Below are band gaps of 13 crystals that contain phosphorus. We calculated them with VASP 6.6.1 at the PBEsol0 level. All calculations start from structures relaxed with PBEsol. Mean atomic masses were not calculated. They were taken from the formulas.

```
crystal      structure  mean atomic mass (u)  band gap (eV)
Ga4AsP3           Amm2                 55.84          2.626
K3P           P6_3/mmc                 37.07          1.522
Al4Sb2AsP        P-42m                 57.17          1.908
AlInP2             R3m                 50.94          2.656
Al5SbAs2P2       I-4m2                 46.85          2.249
Al2AsP          Pmc2_1                 39.96          3.007
AlBPN       I2_12_12_1                 20.69          1.970
Al2InAsP2         P3m1                 50.94          2.007
Ga2AsP             R3m                 61.34          2.583
B5SbAs2P2        I-4m2                 38.76          1.663
Al2AsP             R3m                 39.96          2.686
Na6BiP           P-6m2                 47.24          0.979
Ga5SbAs2P2       I-4m2                 68.22          1.934
```

The table shows no clear link between band gap and mean atomic mass. AlBPN and Al2InAsP2 have nearly the same band gap, 1.970 eV and 2.007 eV. Their mean atomic mass differs clearly: 20.69 u against 50.94 u.